# Work function and density of states near the Fermi level of films that contain tungsten

We calculated the work function and density of states near the Fermi level of 17 films that contain tungsten with optB86b-vdW, using VASP, and collected the results in the table below. Relaxation of the structures was done separately, with PBE.

```json
[
  {"crystal": "FeWMo(001)", "crystal structure": "–", "film": "13 Å, W at the surface", "work function (eV)": 5.400, "DOS within 0.2 eV of the Fermi level (states/eV per atom)": 0.902},
  {"crystal": "IrW(001)", "crystal structure": "Pmma", "film": "4.9 Å", "work function (eV)": 5.336, "DOS within 0.2 eV of the Fermi level (states/eV per atom)": 0.964},
  {"crystal": "TaW2(001)", "crystal structure": "Fmmm", "film": "6.8 Å", "work function (eV)": 5.064, "DOS within 0.2 eV of the Fermi level (states/eV per atom)": 0.944},
  {"crystal": "AuW3(111)", "crystal structure": "–", "film": "7 Å, Au at the surface", "work function (eV)": 5.046, "DOS within 0.2 eV of the Fermi level (states/eV per atom)": 0.916},
  {"crystal": "Ta3NbWC5(100)", "crystal structure": "–", "film": "9 Å, W at the surface", "work function (eV)": 4.982, "DOS within 0.2 eV of the Fermi level (states/eV per atom)": 0.416},
  {"crystal": "WMoSi2As2(100)", "crystal structure": "–", "film": "8 Å, As at the surface", "work function (eV)": 4.936, "DOS within 0.2 eV of the Fermi level (states/eV per atom)": 0.745},
  {"crystal": "WGe2(100)", "crystal structure": "I4/mmm", "film": "8.4 Å", "work function (eV)": 4.854, "DOS within 0.2 eV of the Fermi level (states/eV per atom)": 0.536},
  {"crystal": "Ag2W3(110)", "crystal structure": "–", "film": "11 Å, Ag at the surface", "work function (eV)": 4.801, "DOS within 0.2 eV of the Fermi level (states/eV per atom)": 0.667},
  {"crystal": "TaNbWGe6(001)", "crystal structure": "–", "film": "14 Å, W at the surface", "work function (eV)": 4.796, "DOS within 0.2 eV of the Fermi level (states/eV per atom)": 0.532},
  {"crystal": "WMoSi4(100)", "crystal structure": "–", "film": "8 Å, Si at the surface", "work function (eV)": 4.647, "DOS within 0.2 eV of the Fermi level (states/eV per atom)": 0.544},
  {"crystal": "FeW3(111)", "crystal structure": "–", "film": "7 Å, Fe at the surface", "work function (eV)": 4.617, "DOS within 0.2 eV of the Fermi level (states/eV per atom)": 1.002},
  {"crystal": "WSiGe(110)", "crystal structure": "I4mm", "film": "9.3 Å", "work function (eV)": 4.570, "DOS within 0.2 eV of the Fermi level (states/eV per atom)": 0.631},
  {"crystal": "VWSi4(100)", "crystal structure": "C2/m", "film": "15.7 Å", "work function (eV)": 4.467, "DOS within 0.2 eV of the Fermi level (states/eV per atom)": 0.578},
  {"crystal": "WPb2(0001)", "crystal structure": "P6_222", "film": "10.2 Å", "work function (eV)": 4.344, "DOS within 0.2 eV of the Fermi level (states/eV per atom)": 0.954},
  {"crystal": "Ta2W(001)", "crystal structure": "–", "film": "10 Å, W at the surface", "work function (eV)": 4.276, "DOS within 0.2 eV of the Fermi level (states/eV per atom)": 1.447},
  {"crystal": "NbWO4(100)", "crystal structure": "I-4m2", "film": "8.0 Å", "work function (eV)": 3.860, "DOS within 0.2 eV of the Fermi level (states/eV per atom)": 0.256},
  {"crystal": "Al2WMoSi2(100)", "crystal structure": "–", "film": "8 Å, Al at the surface", "work function (eV)": 3.452, "DOS within 0.2 eV of the Fermi level (states/eV per atom)": 0.762}
]
```

The work function is largest for FeWMo(001) (5.400 eV) and smallest for Al2WMoSi2(100) (3.452 eV). In this set, the density of states near the Fermi level and the work function seem to vary independently of each other.